This table lists the outward shift of the neighbours, maximum gap near the Fermi level and maximum shift of a host atom of 14 nitrogen vacancies. All values were calculated with PBEsol in VASP.

```
crystal   crystal structure                                                                                        defect  mean outward shift of neighbours (Å)  max. gap near the Fermi level (eV)  max. shift of a host atom (Å)
Zr3Sn3N8               R-3m                                           N vacancy (next to 3 Sn and 1 Zr), cell of 27 atoms                                 −0.03                                 0.6                          0.090
Ca2HN                 P-3m1                                                                   N vacancy, cell of 35 atoms                                  0.12                                 0.8                          0.116
SiGe5N8                R-3m                                           N vacancy (next to 3 Ge and 1 Si), cell of 27 atoms                                  0.00                                 1.0                          0.159
GaAl3N4                C222  N vacancy (next to 2 Al and 2 Ga), −2.4% biaxial strain in the (110) plane, cell of 31 atoms                                 −0.08                                 1.8                          0.170
Ga3InN4                P3m1                                                     N vacancy (site 1 of 4), cell of 31 atoms                                 −0.08                                 1.2                          0.152
Sr2BBrN2               R-3m                                                                   N vacancy, cell of 23 atoms                                 −0.16                                 2.7                          0.180
ScAlN2                 Cmmm  N vacancy (next to 2 Al and 4 Sc), +1.6% biaxial strain in the (110) plane, cell of 31 atoms                                  0.06                                 0.3                          0.121
Sc5GaN6                Amm2                                                     N vacancy (site 5 of 6), cell of 23 atoms                                  0.07                                 0.7                          0.285
Sc3Ga2N5               C2/m                                                     N vacancy (site 3 of 3), cell of 29 atoms                                  0.04                                 0.3                          0.083
Hf3N4                 I-43d                                                                   N vacancy, cell of 27 atoms                                  0.00                                 0.6                          0.109
BN                   Cmc2_1                          N vacancy, −3% biaxial strain in the (10-10) plane, cell of 31 atoms                                 −0.02                                 3.4                          0.123
AlGaInN3               Imm2                                           N vacancy (next to 2 Ga and 2 In), cell of 29 atoms                                 −0.05                                 1.9                          0.219
HfSi5N8                 I-4                                                    N vacancy (next to 3 Si), cell of 27 atoms                                 −0.01                                 1.2                          0.186
AlGa5N6                P3m1                                                     N vacancy (site 4 of 6), cell of 47 atoms                                 −0.07                                 1.9                          0.099
```

- The N vacancy in Ca2HN has the largest outward shift of the neighbours in the table, at 0.12 Å. The N vacancy in Sr2BBrN2 has the smallest outward shift of the neighbours, at −0.16 Å.
- The outward shift of the neighbours and the maximum gap near the Fermi level mostly move in opposite directions here. Where the outward shift of the neighbours is larger, the maximum gap near the Fermi level is usually smaller.
- Take the N vacancy in BN and the N vacancy in Ga3InN4. The outward shift of the neighbours of the N vacancy in BN is larger, −0.02 Å against −0.08 Å. But its maximum gap near the Fermi level is larger, 3.4 eV against 1.2 eV.
- The mean outward shift of the neighbours is 0.06 Å for the 3 crystals that contain scandium. It is −0.03 Å for all the others.